Below are the calculated effective electron mass and band gap of 9 crystals of space group P-3m1. The calculations used LDA as implemented in FLEUR. All crystals were first relaxed with PBE+D3(BJ), and the calculations were then performed on the relaxed structures. The mean atomic mass depends only on the formula of a crystal and is therefore not part of the calculated results.

| crystal | electron mass (mₑ) | band gap (eV) | mean atomic mass (u) |
|---|---|---|---|
| PtSnS4 | 0.39 | 0.43 | 73.67 |
| PtSn2S6 | 0.40 | 0.46 | 69.43 |
| ZrSnS4 | 0.46 | 0.61 | 56.36 |
| NiO2 | 0.79 | 0.67 | 30.23 |
| HfSnS4 | 0.42 | 0.72 | 70.91 |
| ZrSn2S6 | 0.59 | 0.74 | 57.89 |
| GaInS2 | 0.14 | 0.77 | 62.17 |
| HfSn2S6 | 0.49 | 0.83 | 67.59 |
| HfSnO4 | 0.43 | 2.16 | 60.20 |

- Crystals with a higher mean atomic mass tend to have a smaller effective electron mass, though not in every case.
- The tendency does not hold for HfSnS4 and GaInS2. Although the mean atomic mass of HfSnS4 is higher (70.91 u compared with 62.17 u), its effective electron mass of 0.42 mₑ is larger than the 0.14 mₑ of GaInS2.
- The same kind of deviation appears for HfSn2S6 and HfSnO4. With 67.59 u, HfSn2S6 has the higher mean atomic mass of the two (against 60.20 u for HfSnO4), and yet its effective electron mass of 0.49 mₑ is larger than the value of 0.43 mₑ for HfSnO4.
- Of all the entries, NiO2 reaches the largest effective electron mass and GaInS2 the smallest, with 0.79 mₑ and 0.14 mₑ respectively.